Minimum direct gap, ionisation energy and electron affinity of films with (100) faces from calculation

We calculated the minimum direct gap, ionisation energy and electron affinity of 18 films with (100) faces with LDA as implemented in VASP, and the table that follows reports the values obtained. All calculations start from crystal structures that had been relaxed beforehand with PBEsol.

```json
[
  {"crystal": "PbClF(100)", "crystal structure": "P4/nmm", "film": "8.1 Å", "minimum direct gap (eV)": 3.74, "ionisation energy (eV)": 6.95, "electron affinity (eV)": 3.264},
  {"crystal": "MgTa2O6(100)", "crystal structure": "P4_2/mnm", "film": "7.1 Å", "minimum direct gap (eV)": 3.17, "ionisation energy (eV)": 8.27, "electron affinity (eV)": 5.168},
  {"crystal": "AlGaO3(100)", "crystal structure": "C2/m", "film": "5.8 Å", "minimum direct gap (eV)": 3.05, "ionisation energy (eV)": 7.17, "electron affinity (eV)": 4.119},
  {"crystal": "LiGaS2(100)", "crystal structure": "Pna2_1", "film": "9.8 Å", "minimum direct gap (eV)": 2.37, "ionisation energy (eV)": 6.25, "electron affinity (eV)": 3.878},
  {"crystal": "TiSiO4(100)", "crystal structure": "Pmn2_1", "film": "8.4 Å", "minimum direct gap (eV)": 2.17, "ionisation energy (eV)": 6.54, "electron affinity (eV)": 4.375},
  {"crystal": "SiO2(100)", "crystal structure": "P4_12_12", "film": "10.0 Å", "minimum direct gap (eV)": 2.13, "ionisation energy (eV)": 7.78, "electron affinity (eV)": 5.649},
  {"crystal": "RbLiSe(100)", "crystal structure": "P4/nmm", "film": "20.5 Å", "minimum direct gap (eV)": 2.10, "ionisation energy (eV)": 4.19, "electron affinity (eV)": 2.154},
  {"crystal": "GeO2(100)", "crystal structure": "rutile", "film": "8.9 Å", "minimum direct gap (eV)": 2.10, "ionisation energy (eV)": 8.75, "electron affinity (eV)": 6.651},
  {"crystal": "Al3As2P(100)", "crystal structure": "I-4m2", "film": "4.0 Å", "minimum direct gap (eV)": 2.03, "ionisation energy (eV)": 5.87, "electron affinity (eV)": 4.002},
  {"crystal": "AlIn2P3(100)", "crystal structure": "I-4m2", "film": "4.1 Å", "minimum direct gap (eV)": 1.83, "ionisation energy (eV)": 5.66, "electron affinity (eV)": 3.974},
  {"crystal": "SnO2(100)", "crystal structure": "rutile", "film": "7.1 Å", "minimum direct gap (eV)": 1.75, "ionisation energy (eV)": 8.30, "electron affinity (eV)": 6.672},
  {"crystal": "ZnCd2SeS2(100)", "crystal structure": "I-4m2", "film": "6.1 Å", "minimum direct gap (eV)": 1.44, "ionisation energy (eV)": 5.81, "electron affinity (eV)": 4.373},
  {"crystal": "Al2In3As5(100)", "crystal structure": "Imm2", "film": "8.4 Å", "minimum direct gap (eV)": 1.09, "ionisation energy (eV)": 5.32, "electron affinity (eV)": 4.229},
  {"crystal": "GaIn2As3(100)", "crystal structure": "I-4m2", "film": "4.2 Å", "minimum direct gap (eV)": 1.05, "ionisation energy (eV)": 5.24, "electron affinity (eV)": 4.194},
  {"crystal": "Pb5Te2Se3(100)", "crystal structure": "C2/m", "film": "12.7 Å", "minimum direct gap (eV)": 0.91, "ionisation energy (eV)": 5.03, "electron affinity (eV)": 4.151},
  {"crystal": "BaCdAsF(100)", "crystal structure": "P4/nmm", "film": "13.1 Å", "minimum direct gap (eV)": 0.90, "ionisation energy (eV)": 3.77, "electron affinity (eV)": 2.873},
  {"crystal": "Si3GeC2(100)", "crystal structure": "Imm2", "film": "9.6 Å", "minimum direct gap (eV)": 0.63, "ionisation energy (eV)": 5.50, "electron affinity (eV)": 4.944},
  {"crystal": "GeSnO4(100)", "crystal structure": "–", "film": "10 Å, O at the surface", "minimum direct gap (eV)": 0.61, "ionisation energy (eV)": 8.06, "electron affinity (eV)": 7.449}
]
```

- Of all the crystals listed, GeO2(100) shows the highest ionisation energy (8.75 eV) and BaCdAsF(100) the lowest (3.77 eV).
- On the whole, the electron affinity is larger where the ionisation energy is higher, even if not every pair of crystals follows this pattern.
- One pair that departs from this trend is PbClF(100) and Al2In3As5(100). Although the ionisation energy of PbClF(100) is higher (6.95 eV compared with 5.32 eV), its electron affinity of 3.264 eV is smaller than the 4.229 eV found for Al2In3As5(100).
- In the results for AlGaO3(100) and Si3GeC2(100), the expected ordering is broken once more, as the electron affinity of AlGaO3(100), 4.119 eV, is smaller than the 4.944 eV of Si3GeC2(100), even though AlGaO3(100) has the higher ionisation energy, with 7.17 eV compared with 5.50 eV.
- For the 7 crystals that contain oxygen, the mean ionisation energy is 7.84 eV, and for all other crystals in the table it is 5.42 eV.